### Results for crystals of space group P2_1/m that contain silicon: densities of states near the Fermi level

The table below lists the densities of states near the Fermi level of 6 crystals of space group P2_1/m that contain silicon, calculated with WC in Quantum ESPRESSO 7.5. The geometries used here were obtained from an earlier relaxation with PBE. Unlike the other columns, the mean atomic mass requires no calculation, as it is fixed by the formula.

| crystal | DOS within 0.2 eV of the Fermi level (states/eV per atom) | mean atomic mass (u) |
|---|---|---|
| CoPdSi2 | 0.318 | 55.4 |
| NiPdSi2 | 0.352 | 55.3 |
| Pt2SiGe | 0.261 | 122.7 |
| PdIrSi2 | 0.239 | 88.7 |
| Ni2SiGe | 0.287 | 54.5 |
| PdPtSi2 | 0.266 | 89.4 |

At 0.352 states/eV per atom, the density of states near the Fermi level of NiPdSi2 is the highest in the set. At the other end, PdIrSi2 has a density of states near the Fermi level of 0.239 states/eV per atom. On the whole, the mean atomic mass tends to fall as the density of states near the Fermi level rises. For CoPdSi2 and Ni2SiGe the pattern is reversed: CoPdSi2 has the higher density of states near the Fermi level (0.318 states/eV per atom vs 0.287 states/eV per atom) but the higher mean atomic mass (55.4 u vs 54.5 u).